Calculated values of the Fermi velocities are reported for 12 crystals of two elements. GPAW was used throughout, with rSCAN as the method. Prior to these calculations, all structures were relaxed at the r2SCAN level. No calculation is involved in the mean atomic mass, which is fixed by the formula of each compound.

```
crystal     structure  mean Fermi velocity (×10⁵ m/s)  mean atomic mass (u)
YSn3       Cu3Au type                           7.553                 111.3
GaP         rock salt                           8.085                  50.3
LaMg3           Fm-3m                           6.002                  53.0
CdO         CsCl type                           1.500                  64.2
AlPt        CsCl type                          10.876                 111.0
TiN         rock salt                           7.278                  30.9
Mg2Pd    antifluorite                          10.535                  51.7
InS          wurtzite                           4.118                  73.4
RuAs         wurtzite                           5.282                  88.0
YHg         CsCl type                           4.379                 144.7
NbB2           P6/mmm                           8.520                  38.2
Zn2Ge    antifluorite                          10.475                  67.8
```

Among the crystals considered, AlPt has the highest Fermi velocity, at 10.876 ×10⁵ m/s, while the lowest Fermi velocity, 1.500 ×10⁵ m/s, is obtained for CdO. The Fermi velocity does not vary in any systematic way with the mean atomic mass for these crystals.